Surface energy, mean nearest-neighbour distance and electron affinity of films that contain tin

Here we look at 12 films that contain tin. For each of them the table gives the surface energy, mean nearest-neighbour distance and electron affinity, calculated with LDA in CP2K.

| crystal | crystal structure | film | surface energy (J/m²) | mean nearest-neighbour distance (Å) | electron affinity (eV) |
|---|---|---|---|---|---|
| GeSnS2(010) | Cm | 3.9 Å | 0.30 | 2.4759 | 3.950 |
| SnO2(001) | Fd-3m | 6.7 Å | 1.09 | 2.0440 | 5.555 |
| Ge2SnN4(010) | P2_1/m | 4.8 Å | 2.21 | 1.8006 | 5.986 |
| SnSiO4(100) | Pmn2_1 | 8.9 Å | 1.73 | 1.7930 | 6.167 |
| SnPb4Se5(010) | R-3m | 8.6 Å | 0.43 | 2.7900 | 4.039 |
| PbSnS2(110) | P4/mmm | 8.8 Å | 0.41 | 2.7686 | 3.836 |
| SnPb2S3(100) | Immm | 8.3 Å | 0.40 | 2.6376 | 3.773 |
| MgSnO3(0001) | R-3 | 14.1 Å | 1.22 | 1.9951 | 3.160 |
| CaSnO3(10-11) | R-3 | 9.1 Å | 1.55 | 2.0357 | 2.920 |
| GeSnTeS(11-20) | R3m | 6.2 Å | 0.50 | 2.5442 | 4.282 |
| SnPbTeS(11-20) | R3m | 8.6 Å | 0.37 | 2.7262 | 4.004 |
| SnS(010) | Pnma | 6.0 Å | 0.60 | 2.4599 | 4.448 |

There is a tendency in the table for the surface energy to be lower where the mean nearest-neighbour distance is larger. The tendency is not without exceptions. Compare SnPb4Se5(010) with GeSnS2(010): the mean nearest-neighbour distance of SnPb4Se5(010), 2.7900 Å, is larger than the 2.4759 Å of GeSnS2(010), and yet the surface energy of SnPb4Se5(010), 0.43 J/m², is higher than that of GeSnS2(010), 0.30 J/m². The mean nearest-neighbour distance of SnPb4Se5(010), 2.7900 Å, is the largest in the table, while that of SnSiO4(100), 1.7930 Å, is the smallest.